The table below collects the calculated mean nearest-neighbour distance and work function of 14 films with (010) faces, obtained with LDA in SIESTA.

| crystal | crystal structure | film | mean nearest-neighbour distance (Å) | work function (eV) |
|---|---|---|---|---|
| Hf4ZnSn(010) | C2/m | 5.4 Å | 2.8616 | 3.5 |
| Au2GeSn3(010) | – | 8 Å, Au at the surface | 2.7049 | 4.5 |
| GeSn(010) | – | 8 Å, Ge at the surface | 2.7014 | 4.3 |
| TiAl2(010) | Cmmm | 12.1 Å | 2.6836 | 4.2 |
| TiNbMo2(010) | Imm2 | 6.6 Å | 2.6327 | 4.4 |
| Pd3Ir(010) | P2_1/m | 5.8 Å | 2.6120 | 5.4 |
| Ga(010) | Cmce | 7.6 Å | 2.5871 | 4.5 |
| V2Cr3Mo5(010) | – | 11 Å, V at the surface | 2.5402 | 4.5 |
| CrMo(010) | – | 11 Å, Cr at the surface | 2.4975 | 4.5 |
| ZrNiSi2(010) | Pmn2_1 | 17.2 Å | 2.4128 | 3.1 |
| PdSi(010) | Pnma | 5.2 Å | 2.3766 | 4.7 |
| CoNiSi2(010) | Pmn2_1 | 15.6 Å | 2.2433 | 5.0 |
| Hf4CN(010) | Cmmm | 7.6 Å | 2.1934 | 3.0 |
| Ta2VCN2(010) | Amm2 | 4.5 Å | 1.9063 | 4.0 |

With 5.4 eV, Pd3Ir(010) has the largest work function in the table, and Hf4CN(010) has the smallest, at 3.0 eV. Within this set, knowing the work function gives no clear indication of the mean nearest-neighbour distance.